The table lists the minimum direct gaps of 9 crystals of three elements, as calculated with PBE in GPAW. Relaxation of the crystal structures had been carried out with r2SCAN in advance. Unlike the other values, the mean atomic mass is obtained from the formula alone.

```
crystal  structure  minimum direct gap (eV)  mean atomic mass (u)
BaCu2S2     I4/mmm                     0.42                    66
TiWO5         I4mm                     0.76                    45
ZrGeO4       P-4m2                     1.17                    38
SnSeS           Cc                     1.64                    77
Na3SbO4      P-43n                     2.46                    32
BSbO4       P3_121                     2.67                    33
Hf2SnO6      P-3m1                     3.20                    64
ZrHfO4       P-4m2                     4.39                    56
CsSbF6         R-3                     5.57                    46
```

CsSbF6 has the largest minimum direct gap of the table, 5.57 eV, and BaCu2S2 the smallest, 0.42 eV. For these crystals, the mean atomic mass shows no clear dependence on the minimum direct gap.